Set: 6 crystals of space group Fm-3m that contain oxygen. Quantities: lattice parameter a and band gap. Source: r2SCAN calculations in VASP.

| crystal | a (Å) | band gap (eV) |
|---|---|---|
| TiTaSn2O6 | 7.977 | 0.000 |
| Ba2LiReO6 | 8.123 | 2.155 |
| Sr2LaZrO6 | 8.700 | 0.000 |
| NaNb2BiO6 | 8.012 | 0.000 |
| ZrNbPb2O6 | 8.221 | 0.000 |
| Ba2CoMoO6 | 8.057 | 0.000 |

The lattice parameter a is largest for Sr2LaZrO6 and smallest for TiTaSn2O6. The two values are 8.700 Å and 7.977 Å. No clear trend links the lattice parameter a to the band gap here.